**Elemental crystals compared by mean nearest-neighbour distance and density**

The mean nearest-neighbour distance and density of 10 elemental crystals were calculated with OFR2, using VASP, and are collected in the table.

| crystal | mean nearest-neighbour distance (Å) | density (g/cm³) |
|---|---|---|
| Fe (bcc) | 2.4187 | 8.51 |
| Ru (hcp) | 2.6345 | 12.53 |
| Rh (fcc) | 2.6763 | 12.61 |
| Mo (bcc) | 2.7180 | 10.31 |
| Pt (hcp) | 2.7287 | 21.27 |
| W (bcc) | 2.7364 | 19.35 |
| Au (bcc) | 2.8187 | 18.97 |
| Nb (bcc) | 2.8425 | 8.73 |
| Ta (Fd-3m) | 2.8445 | 16.38 |
| Nb (Fd-3m) | 2.8473 | 8.38 |

In this table the density and the mean nearest-neighbour distance show no clear relation.